Below are the elastic constant C13, shear modulus, elastic constant C11 and volume per atom of 15 crystals that contain nickel, all calculated with MACE-MPA-0 using MACE.

| crystal | structure | C13 (GPa) | shear modulus (GPa) | C11 (GPa) | volume per atom (Å³) |
|---|---|---|---|---|---|
| KNi2Hg9 | P6/mmm | 17.98 | 8 | 42.9 | 25.172 |
| Ni4Si3Sn | R3 | 104.48 | 25 | 210.6 | 12.644 |
| Al4NiCu2Pt | P4/mmm | 148.46 | 33 | 160.7 | 13.175 |
| NiIrSi4 | P4/mmm | 148.05 | 40 | 226.8 | 14.525 |
| In2Ni3Ag | P-6m2 | 42.29 | 41 | 166.4 | 17.231 |
| Ni2PtTeO6 | R3 | 114.31 | 50 | 230.7 | 11.822 |
| Ni6BAs2 | P-62m | 153.63 | 55 | 269.2 | 11.108 |
| NiPd2PtSi4 | P4mm | 123.51 | 62 | 202.7 | 13.672 |
| Hf2NiPtSn2 | R3m | 94.28 | 62 | 222.1 | 20.292 |
| AlGa8Ni6 | R-3 | 70.86 | 67 | 206.6 | 14.137 |
| GaNi7P2 | I4/mmm | 156.41 | 72 | 258.8 | 11.809 |
| GaCo4Ni3 | P4/mmm | 149.12 | 85 | 276.0 | 11.274 |
| Ni2CuRu | R3m | 121.60 | 90 | 364.1 | 12.090 |
| Ni3SO6 | R3 | 138.75 | 97 | 384.9 | 9.381 |
| Co3Ni2Pd | P3m1 | 105.84 | 98 | 344.9 | 11.824 |

Where the elastic constant C11 is higher, the volume per atom is mostly smaller. Against this trend, Hf2NiPtSn2 has a volume per atom of 20.292 Å³, which is larger than the 13.175 Å³ of Al4NiCu2Pt, although its elastic constant C11 of 222.1 GPa is higher than the 160.7 GPa of Al4NiCu2Pt. The largest volume per atom in the table belongs to KNi2Hg9 (25.172 Å³), the smallest to Ni3SO6 (9.381 Å³).